Calculated volume per atom, density and minimum optical phonon frequency of crystals that contain gallium

The table brings together 15 crystals that contain gallium and their volume per atom, density and minimum optical phonon frequency, every figure the result of a calculation with SevenNet-0, run in SevenNet 0.13.0.

```json
[
  {"crystal": "GaInSb2", "structure": "P-4m2", "volume per atom (Å³)": 33.28, "density (g/cm³)": 5.339, "min. optical phonon at Γ (cm⁻¹)": 54.91},
  {"crystal": "BaGa2", "structure": "P6/mmm", "volume per atom (Å³)": 29.74, "density (g/cm³)": 5.151, "min. optical phonon at Γ (cm⁻¹)": 51.42},
  {"crystal": "LaGaHg", "structure": "P-6m2", "volume per atom (Å³)": 25.64, "density (g/cm³)": 8.835, "min. optical phonon at Γ (cm⁻¹)": 36.43},
  {"crystal": "MgGaCd", "structure": "I-4m2", "volume per atom (Å³)": 24.02, "density (g/cm³)": 4.757, "min. optical phonon at Γ (cm⁻¹)": 52.97},
  {"crystal": "KGaO2", "structure": "P6_3/mmc", "volume per atom (Å³)": 14.56, "density (g/cm³)": 4.016, "min. optical phonon at Γ (cm⁻¹)": -125.39},
  {"crystal": "Ga4Ni3", "structure": "C2/m", "volume per atom (Å³)": 14.51, "density (g/cm³)": 7.438, "min. optical phonon at Γ (cm⁻¹)": 63.95},
  {"crystal": "AlGaAg2O4", "structure": "Pc", "volume per atom (Å³)": 13.68, "density (g/cm³)": 5.713, "min. optical phonon at Γ (cm⁻¹)": 38.67},
  {"crystal": "BeGaPt2", "structure": "Heusler", "volume per atom (Å³)": 13.46, "density (g/cm³)": 14.466, "min. optical phonon at Γ (cm⁻¹)": -155.90},
  {"crystal": "MnGaFeAs", "structure": "P2_1", "volume per atom (Å³)": 13.32, "density (g/cm³)": 7.963, "min. optical phonon at Γ (cm⁻¹)": 82.81},
  {"crystal": "LaGaO3", "structure": "R-3c", "volume per atom (Å³)": 12.16, "density (g/cm³)": 7.011, "min. optical phonon at Γ (cm⁻¹)": 19.82},
  {"crystal": "YScGa2N4", "structure": "Cm", "volume per atom (Å³)": 11.69, "density (g/cm³)": 5.848, "min. optical phonon at Γ (cm⁻¹)": -110.91},
  {"crystal": "GaInN2", "structure": "R-3m", "volume per atom (Å³)": 11.56, "density (g/cm³)": 7.632, "min. optical phonon at Γ (cm⁻¹)": -97.91},
  {"crystal": "LiTi2GaO6", "structure": "P4/mmm", "volume per atom (Å³)": 11.36, "density (g/cm³)": 3.924, "min. optical phonon at Γ (cm⁻¹)": -284.30},
  {"crystal": "YGa6InN8", "structure": "C2/m", "volume per atom (Å³)": 11.07, "density (g/cm³)": 6.880, "min. optical phonon at Γ (cm⁻¹)": -230.01},
  {"crystal": "YAlGa6N8", "structure": "C2/m", "volume per atom (Å³)": 10.31, "density (g/cm³)": 6.507, "min. optical phonon at Γ (cm⁻¹)": -224.17}
]
```

Of all the crystals here, MnGaFeAs has the highest minimum optical phonon frequency, at 82.81 cm⁻¹, and LiTi2GaO6 the lowest minimum optical phonon frequency, at -284.30 cm⁻¹. Where the minimum optical phonon frequency is higher, the volume per atom is usually larger as well.

The trend is not without exceptions. The minimum optical phonon frequency of MnGaFeAs is higher than that of LaGaHg, 82.81 cm⁻¹ compared with 36.43 cm⁻¹, but the volume per atom of MnGaFeAs is smaller: 13.32 Å³ against 25.64 Å³. Another pair that goes against the trend is Ga4Ni3 and BaGa2. Although Ga4Ni3 has a higher minimum optical phonon frequency (63.95 cm⁻¹, against 51.42 cm⁻¹ for BaGa2), its volume per atom is smaller: 14.51 Å³ as opposed to 29.74 Å³.

Some of the phonon frequencies in the table are listed as negative. These are imaginary frequencies, and they show that the structure is not stable as it stands. Whether all of these crystals can be made is a question that calculations of this sort leave open. Some have never existed outside a computer.